### Density and mean nearest-neighbour distance for crystals of space group R3

MACE 0.3.16 was used with MACE-MPA-0 to calculate the density and mean nearest-neighbour distance of the 12 crystals of space group R3 tabulated below. Mean atomic masses are included for reference and are derived from the formulae, not from the calculations.

```
crystal,density (g/cm³),mean nearest-neighbour distance (Å),mean atomic mass (u)
WMo,14.474,2.590,140
Sc2TiSbO6,4.705,2.043,36
SrHfFe2O6,6.401,2.051,47
Nb2PbO6,6.206,1.993,54
LuY2ScO6,5.971,2.160,49
BaSrScNbO6,5.422,2.173,46
Al4NiPt3,10.999,2.527,94
Al3Pt4Ge,12.983,2.586,117
GaFe3O6,5.215,1.987,33
Ta3CoW2Mo3,14.373,2.726,140
NiIr3Si4,12.075,2.432,93
LaAl2Ga5O12,5.840,1.950,37
```

Ta3CoW2Mo3 has the largest mean nearest-neighbour distance of all entries, at 2.726 Å. At the other end is LaAl2Ga5O12, with 1.950 Å. There is a broad tendency for a larger mean nearest-neighbour distance to go with a higher mean atomic mass. The trend does not hold for BaSrScNbO6 and Nb2PbO6. Although BaSrScNbO6 has the larger mean nearest-neighbour distance of the two (2.173 Å versus 1.993 Å), its mean atomic mass of 46 u is lower than that of Nb2PbO6 (54 u).